## Crystals of three elements: minimum direct gaps

The calculations cover 8 crystals of three elements. They were run with GLLB-SC in GPAW 26.7.0. The table collects the resulting minimum direct gaps. The geometries come from an earlier relaxation with PBEsol. The mean atomic mass follows from the formula, not from the calculations.

```
crystal      structure  mean atomic mass (u)  minimum direct gap (eV)
Ge3SnTe4            Cm                105.88                     0.51
HfSn3O8           Pmmm                 55.22                     3.86
ScPdSb    half-Heusler                 91.05                     1.20
CaSeO4          I4_1/a                 30.51                     6.26
MgCd2Se3         I-4m2                 81.01                     2.40
HfTiO4              Pc                 48.39                     4.64
K4BeP2            R-3m                 32.48                     3.67
Ca3BiP           Pm-3m                 72.04                     1.15
```

The largest minimum direct gap in the table is that of CaSeO4. The smallest is that of Ge3SnTe4. Crystals with a larger minimum direct gap mostly have a lower mean atomic mass. This is a tendency, not a strict rule.

HfSn3O8 and K4BeP2 do not fit the tendency. HfSn3O8 has a larger minimum direct gap (3.86 eV, against 3.67 eV for K4BeP2). Its mean atomic mass is higher all the same (55.22 u, against 32.48 u). Consider the 3 crystals that contain oxygen. Their minimum direct gap averages 4.92 eV. For all other crystals, the average is 1.79 eV.